For 13 crystals of space group C2/m, we collect here the densities of states near the Fermi level as calculated with r2SCAN using VASP. The mean atomic mass is not a calculated result but follows directly from the chemical formula.

| crystal | DOS within 0.2 eV of the Fermi level (states/eV per atom) | mean atomic mass (u) |
|---|---|---|
| TiRuBi2O6 | 0.29 | 66.29 |
| ZrTi2MoSi4 | 0.49 | 49.41 |
| MoP2 | 0.22 | 52.63 |
| Ag2Au3Sn | 0.23 | 154.23 |
| NiCu6 | 0.40 | 62.85 |
| Zr2NbWC4 | 0.32 | 63.40 |
| HfTi2WC4 | 0.28 | 63.26 |
| ZrTaCo4Si4 | 0.43 | 62.02 |
| ZrTi2MoC4 | 0.33 | 41.37 |
| Na6HgSn2 | 0.10 | 63.99 |
| ZrTi2MoGe4 | 0.52 | 71.68 |
| Cd3Ag2Sn | 0.31 | 111.95 |
| TaNb3N4 | 0.36 | 64.46 |

We find no consistent pattern linking the density of states near the Fermi level to the mean atomic mass in this table. Splitting the table helps here: the 3 crystals that contain tin average 0.21 states/eV per atom in density of states near the Fermi level, the remaining ones 0.36 states/eV per atom.